The table covers 7 crystals that contain calcium. Its columns give the density of states near the Fermi level and formation energy, computed with PBEsol in VASP 6.6.1. Mean atomic mass comes from the chemical formula alone. No calculation was needed for it.

```
crystal      structure  mean atomic mass (u)  DOS within 0.2 eV of the Fermi level (states/eV per atom)  formation energy (eV/atom)
CaZn2BiAs         P3m1                    91                                                        0.1                       -0.42
CaGe2Sn2         P-3m1                    85                                                        0.3                       -0.25
Ca2AuC            Cmcm                    72                                                        0.6                        0.08
CaCo2As2        I4/mmm                    62                                                        0.6                       -0.65
CaNi2Si       P6_3/mmc                    46                                                        0.6                       -0.57
Ca2Fe2S2OF2     I4/mmm                    34                                                        0.5                       -2.06
CaMgCuO3          Imm2                    29                                                        0.1                       -2.03
```

Compare the mean atomic mass with the formation energy. In most cases the crystal whose mean atomic mass is higher also has the higher formation energy. Compare CaZn2BiAs and Ca2AuC. CaZn2BiAs has the higher mean atomic mass, 91 u against 72 u. But its formation energy, -0.42 eV/atom, is lower than the 0.08 eV/atom of Ca2AuC.

Calculations like these do not tell us whether every crystal here can be made. Some exist only on paper.